# Summary of elastic constant C12 and density in crystals of space group Fm-3m

Here we give calculated elastic constant C12 and density for 9 crystals of space group Fm-3m. All values come from PBEsol runs in the unnamed code.

| crystal | C12 (GPa) | density (g/cm³) |
|---|---|---|
| Cs2GePbI6 | 5.76 | 4.924 |
| Ba2AlOsS6 | 58.73 | 5.431 |
| K2TaSbO6 | 72.31 | 6.301 |
| Cu7Rh | 162.60 | 9.732 |
| Ba2AlOsO6 | 125.98 | 8.024 |
| YCd3 | 59.94 | 8.088 |
| Ni7Ru | 192.30 | 9.822 |
| BaZr2PbO6 | 88.11 | 7.178 |
| Rb2SeBr6 | 10.31 | 4.224 |

Crystals with a higher elastic constant C12 tend to have a higher density as well. Despite an elastic constant C12 of 88.11 GPa, higher than the 59.94 GPa of YCd3, BaZr2PbO6 has a density of 7.178 g/cm³, which is lower than the 8.088 g/cm³ of YCd3. Of all entries, Ni7Ru has the highest density, at 9.822 g/cm³, and Rb2SeBr6 the lowest, at 4.224 g/cm³.